Here 16 crystals that contain phosphorus are compared by their formation energy, density and mean nearest-neighbour distance, each value calculated with PBE+D3(BJ) as implemented in VASP.

| crystal | structure | formation energy (eV/atom) | density (g/cm³) | mean nearest-neighbour distance (Å) |
|---|---|---|---|---|
| BiSbPI | P3m1 | -0.0888 | 7.03 | 2.93 |
| CdHgPCl | R3m | -0.2528 | 5.61 | 2.55 |
| Ti2As3P2I3 | Cm | -0.3477 | 5.22 | 2.44 |
| Cd2PI | P3m1 | -0.2635 | 5.08 | 2.61 |
| In2B4Sb3P3 | Amm2 | 0.3100 | 5.04 | 2.11 |
| InAgP2O6 | C2 | -1.5343 | 4.82 | 1.72 |
| SnP2 | P2_1/m | 0.0508 | 4.72 | 2.33 |
| Zn2PF | P-6m2 | -0.8299 | 4.48 | 2.34 |
| InPTe2S2 | C2 | -0.1333 | 4.39 | 2.31 |
| NaSbP2Se6 | C2 | -0.3143 | 4.35 | 2.35 |
| Zn2GeP2Cl2 | C2 | -0.2941 | 3.59 | 2.32 |
| AlGa2B3P3N3 | P-62m | -0.2016 | 3.16 | 1.83 |
| B4AsPN2 | Imm2 | 0.4420 | 2.90 | 1.71 |
| P2S3 | P2_1/c | -0.1466 | 2.44 | 2.14 |
| BP | P6_3/mmc | 0.0124 | 2.26 | 1.85 |
| AlB5P2N4 | Cm | -0.4419 | 2.25 | 1.57 |

At the top of the range stands B4AsPN2, with a formation energy of 0.4420 eV/atom. At the bottom stands InAgP2O6, with -1.5343 eV/atom. Plotted against each other, formation energy and mean nearest-neighbour distance would show no clear trend in this table. If only the 5 crystals that contain boron are taken, the mean formation energy is 0.0242 eV/atom. Without them it is -0.3777 eV/atom.